## Calculated electron affinity, mean nearest-neighbour distance and band gap for films with (10-10) faces

The table lists electron affinity, mean nearest-neighbour distance and band gap for 8 films with (10-10) faces, calculated with r2SCAN in GPAW.

| crystal | crystal structure | film | electron affinity (eV) | mean nearest-neighbour distance (Å) | band gap (eV) |
|---|---|---|---|---|---|
| InN(10-10) | wurtzite | 9.2 Å | 4.7 | 2.09 | 0.459 |
| GaAs(10-10) | wurtzite | 10.3 Å | 3.8 | 2.42 | 1.382 |
| AlAs(10-10) | wurtzite | 14.0 Å | 3.8 | 2.43 | 1.834 |
| AlP(10-10) | wurtzite | 16.7 Å | 3.7 | 2.34 | 2.154 |
| ZnSe(10-10) | wurtzite | 10.4 Å | 3.7 | 2.39 | 2.255 |
| MgTe(10-10) | wurtzite | 11.9 Å | 3.0 | 2.74 | 3.094 |
| BeS(10-10) | wurtzite | 14.8 Å | 2.6 | 2.07 | 4.012 |
| MgS(10-10) | wurtzite | 3.5 Å | 2.4 | 2.36 | 4.233 |

No crystal here exceeds the electron affinity of InN(10-10), which is 4.7 eV, and none falls below that of MgS(10-10), which is 2.4 eV. In most pairs, the crystal with the larger band gap has the smaller electron affinity.